Mean nearest-neighbour distance, minimum direct gap, surface energy and ionisation energy of films with (010) faces

Below are mean nearest-neighbour distance, minimum direct gap, surface energy and ionisation energy for 12 films with (010) faces. The values were computed with PBEsol, using Quantum ESPRESSO 7.5.

| crystal | crystal structure | film | mean nearest-neighbour distance (Å) | minimum direct gap (eV) | surface energy (J/m²) | ionisation energy (eV) |
|---|---|---|---|---|---|---|
| GaAl3N4(010) | Cm | 7.8 Å | 1.8506 | 2.4 | 2.27 | 5.7 |
| MgGeN2(010) | Pna2_1 | 13.2 Å | 1.8882 | 2.2 | 1.80 | 5.5 |
| Si2GeC(010) | Cm | 6.8 Å | 1.9714 | 0.4 | 1.20 | 5.0 |
| AlGaPN(010) | Cm | 8.7 Å | 1.9995 | 0.8 | 0.81 | 4.8 |
| CaZnF4(010) | Cmmm | 3.5 Å | 2.0948 | 3.6 | 0.66 | 6.6 |
| AgPS3(010) | C2/m | 13.5 Å | 2.1254 | 1.6 | 0.25 | 5.4 |
| Bi2O3(010) | P2_1/c | 12.1 Å | 2.1431 | 2.3 | 0.38 | 5.1 |
| KY2AgO4(010) | C2/m | 5.1 Å | 2.2010 | 1.2 | 1.31 | 3.2 |
| AlGaIn2P4(010) | Cm | 6.0 Å | 2.3824 | 1.1 | 0.73 | 5.6 |
| AlIn2P3(010) | Cc | 18.2 Å | 2.4139 | 1.5 | 0.83 | 5.4 |
| Zn2Cd2TeSe3(010) | Cm | 4.2 Å | 2.4484 | 2.4 | 0.23 | 5.8 |
| CsBaI3(010) | Pnma | 10.5 Å | 3.4129 | 3.6 | 0.19 | 5.8 |

- The highest surface energy belongs to GaAl3N4(010), at 2.27 J/m². The lowest belongs to CsBaI3(010), at 0.19 J/m².
- Mean nearest-neighbour distance and surface energy tend to move in opposite directions: where mean nearest-neighbour distance is larger, surface energy is mostly lower.
- Compare AlIn2P3(010) and AgPS3(010): mean nearest-neighbour distance 2.4139 Å against 2.1254 Å, surface energy 0.83 J/m² against 0.25 J/m². Here the larger mean nearest-neighbour distance comes with a surface energy that is higher.